### Table of band gaps for crystals of space group R3m

Here are band gaps for 7 crystals of space group R3m. The calculations used PBE0 and were carried out in PySCF 2.15.1. Geometries were taken from a PBEsol relaxation done beforehand. Unlike the other columns, the mean atomic mass needs no calculation. It is fixed by the formula.

| crystal | band gap (eV) | mean atomic mass (u) |
|---|---|---|
| BaTiO3 | 4.5 | 46.64 |
| Cd4Te3Se | 1.7 | 113.93 |
| Al4As3P | 2.8 | 45.46 |
| Al2SbAs | 1.7 | 62.66 |
| SiGe | 1.7 | 50.36 |
| AlInAsP | 2.2 | 61.92 |
| AlAgS2 | 3.3 | 49.74 |

Where the band gap is larger, the mean atomic mass is usually lower. BaTiO3 and Al4As3P are one exception to this. The band gap of BaTiO3 is larger (4.5 eV against 2.8 eV). Its mean atomic mass is higher (46.64 u against 45.46 u).